Point defects in crystals that contain chlorine compared by gap between filled and empty levels, distance to the site's neighbours and change in volume per atom

We calculate the gap between filled and empty levels, distance to the site's neighbours and change in volume per atom of 14 point defects in crystals that contain chlorine with PBEsol in the unnamed plane-wave code and collect the values in the table below.

```
crystal       crystal structure                                                            defect  gap between filled and empty levels (eV)  mean distance to neighbours (Å)  change in volume (%)
LiH3C3N3ClO3                R3m                                        Br-doped, cell of 56 atoms                                      4.59                            2.141                   1.8
Ac2BrClO2                  P4mm                                         I-doped, cell of 24 atoms                                      3.95                            3.702                   3.3
Rb3Cr2Cl9              P6_3/mmc                                        Br-doped, cell of 28 atoms                                      1.47                            2.563                   1.0
CsHClF                     Ima2                                         O-doped, cell of 32 atoms                                      1.12                            1.029                  -1.2
Rb2MnCl6                  Fm-3m                                         I-doped, cell of 36 atoms                                      0.76                            2.637                   2.5
K4Br3Cl                   Im-3m                                         O-doped, cell of 32 atoms                                      0.61                            3.214                  -2.0
BaSrIClF2                    Pm                                                          12.5% Te                                      0.41                            3.429                   1.5
KCl                        Immm  S-doped, −1% biaxial strain in the (110) plane, cell of 32 atoms                                      0.26                            3.160                   0.7
AcCl3                    P6_3/m                                                          16.7% Sr                                      0.00                            3.019                  -0.3
NaLiAg2Cl4                 Pmm2                                        Cd-doped, cell of 32 atoms                                      0.00                            2.854                   2.8
SrCl2                  fluorite                                        Na-doped, cell of 48 atoms                                      0.00                            3.011                  -0.3
La5Pb3Cl               P6_3/mcm                                        Si-doped, cell of 36 atoms                                      0.00                            3.540                  -1.2
InAgAsCl                   P3m1                                                            25% Zn                                      0.00                            2.398                  -4.5
Cd2H2BrClO2                P3m1                                        Te-doped, cell of 32 atoms                                      0.00                            2.864                   1.8
```

Knowing the gap between filled and empty levels tells us little about the distance to the site's neighbours here.